Results for crystals of two elements: density, volume per atom and minimum direct gap

Below are 10 crystals of two elements. Their density, volume per atom and minimum direct gap come from calculations with vdW-DF-cx, run in SIESTA 5.4.2. The mean atomic mass follows from the formula alone. No calculation of the crystal is needed for it.

```json
[
  {"crystal": "GaSe (R3m)", "density (g/cm³)": 4.894, "volume per atom (Å³)": 25.2, "minimum direct gap (eV)": 0.8, "mean atomic mass (u)": 74},
  {"crystal": "HfO2 (rutile)", "density (g/cm³)": 9.321, "volume per atom (Å³)": 12.5, "minimum direct gap (eV)": 3.8, "mean atomic mass (u)": 70},
  {"crystal": "MoS2 (P6_3/mmc)", "density (g/cm³)": 5.043, "volume per atom (Å³)": 17.6, "minimum direct gap (eV)": 1.7, "mean atomic mass (u)": 53},
  {"crystal": "SiGe (Pmma)", "density (g/cm³)": 3.809, "volume per atom (Å³)": 22.0, "minimum direct gap (eV)": 0.6, "mean atomic mass (u)": 50},
  {"crystal": "GeS2 (I-42d)", "density (g/cm³)": 3.346, "volume per atom (Å³)": 22.6, "minimum direct gap (eV)": 2.2, "mean atomic mass (u)": 46},
  {"crystal": "GeS2 (P4_2/nmc)", "density (g/cm³)": 3.478, "volume per atom (Å³)": 21.8, "minimum direct gap (eV)": 1.0, "mean atomic mass (u)": 46},
  {"crystal": "LiBr (wurtzite)", "density (g/cm³)": 2.773, "volume per atom (Å³)": 26.0, "minimum direct gap (eV)": 5.0, "mean atomic mass (u)": 43},
  {"crystal": "MgCl2 (P6_3/mmc)", "density (g/cm³)": 1.982, "volume per atom (Å³)": 26.6, "minimum direct gap (eV)": 3.8, "mean atomic mass (u)": 32},
  {"crystal": "BN (wurtzite)", "density (g/cm³)": 3.444, "volume per atom (Å³)": 6.0, "minimum direct gap (eV)": 8.3, "mean atomic mass (u)": 12},
  {"crystal": "BN (zinc blende)", "density (g/cm³)": 3.450, "volume per atom (Å³)": 6.0, "minimum direct gap (eV)": 8.8, "mean atomic mass (u)": 12}
]
```

The minimum direct gap is largest for BN (zinc blende) (8.8 eV) and smallest for SiGe (0.6 eV). Sorting the rows by mean atomic mass reveals a pattern. Crystals whose mean atomic mass is higher tend to have a minimum direct gap that is smaller, though not in every case. The tendency does not hold everywhere. Take HfO2 and GeS2 (P4_2/nmc). The mean atomic mass of HfO2 is 70 u and that of GeS2 (P4_2/nmc) is 46 u, so HfO2 has the higher mean atomic mass. Even so, the minimum direct gap of HfO2 is larger than that of GeS2 (P4_2/nmc), 3.8 eV compared with 1.0 eV. For the minimum direct gap, a mean of 1.3 eV holds for the 3 crystals that contain germanium, and a mean of 4.6 eV for the others.